**C-axis product of resistivity and mean free path, Drude plasma energy and density of states near the Fermi level of crystals with the hcp structure**

6 crystals with the hcp structure listed. Their c-axis product of resistivity and mean free path, Drude plasma energy and density of states near the Fermi level were calculated with LDA, run in FLEUR MaX-R8.1. Structures were relaxed beforehand with a different method, PBEsol.

| crystal | c-axis product of resistivity and mean free path (×10⁻¹⁶ Ω m²) | Drude plasma energy (eV) | DOS within 0.2 eV of the Fermi level (states/eV per atom) |
|---|---|---|---|
| Os | 4.313 | 8.6 | 0.580 |
| Lu | 5.870 | 4.4 | 1.604 |
| Hf | 11.258 | 4.2 | 0.820 |
| Be | 25.598 | 5.6 | 0.056 |
| In | 6.563 | 9.9 | 0.467 |
| Sc | 5.041 | 4.0 | 1.952 |

Where the density of states near the Fermi level is higher, the Drude plasma energy is mostly lower. Os and Be go against this. Density of states near the Fermi level: 0.580 states/eV per atom for Os, 0.056 states/eV per atom for Be. Drude plasma energy: 8.6 eV for Os, 5.6 eV for Be. So Os has the higher density of states near the Fermi level but the higher Drude plasma energy.